**Values of work function and surface energy in films with (001) faces**

Below you will find 14 films with (001) faces, each with its work function and surface energy as calculated in GPAW with PBE.

| crystal | crystal structure | film | work function (eV) | surface energy (J/m²) |
|---|---|---|---|---|
| OsSi(001) | P2_13 | 9.6 Å | 4.9 | 2.66 |
| Fe(001) | Fd-3m | 7.7 Å | 4.1 | 2.56 |
| HfPtSi(001) | Pnma | 7.6 Å | 4.1 | 2.27 |
| Co2SiGe(001) | P2_1 | 13.6 Å | 4.5 | 1.82 |
| RhGe(001) | Pnma | 6.5 Å | 4.6 | 1.43 |
| VC(001) | rock salt | 18.8 Å | 4.3 | 1.19 |
| CuP2(001) | P2_1/c | 7.0 Å | 5.2 | 1.15 |
| MnFeGe2(001) | P2_1 | 4.7 Å | 4.5 | 1.10 |
| Ag2Pd(001) | Immm | 13.0 Å | 4.3 | 0.99 |
| Al6Co(001) | C2/m | 19.0 Å | 4.0 | 0.95 |
| CaSi(001) | Cmcm | 3.9 Å | 2.8 | 0.84 |
| CuAuSn2(001) | Pnnm | 8.8 Å | 4.4 | 0.68 |
| CuS(001) | Cmcm | 13.7 Å | 3.7 | 0.56 |
| TiS2(001) | Fd-3m | 7.2 Å | 5.7 | 0.37 |

In this table the work function and the surface energy show no clear relation to each other. Averaged over the 4 crystals that contain silicon, the surface energy is 1.90 J/m². For the remaining crystals the mean is 1.10 J/m². The surface energy ranges from 0.37 J/m² for TiS2(001) up to 2.66 J/m² for OsSi(001).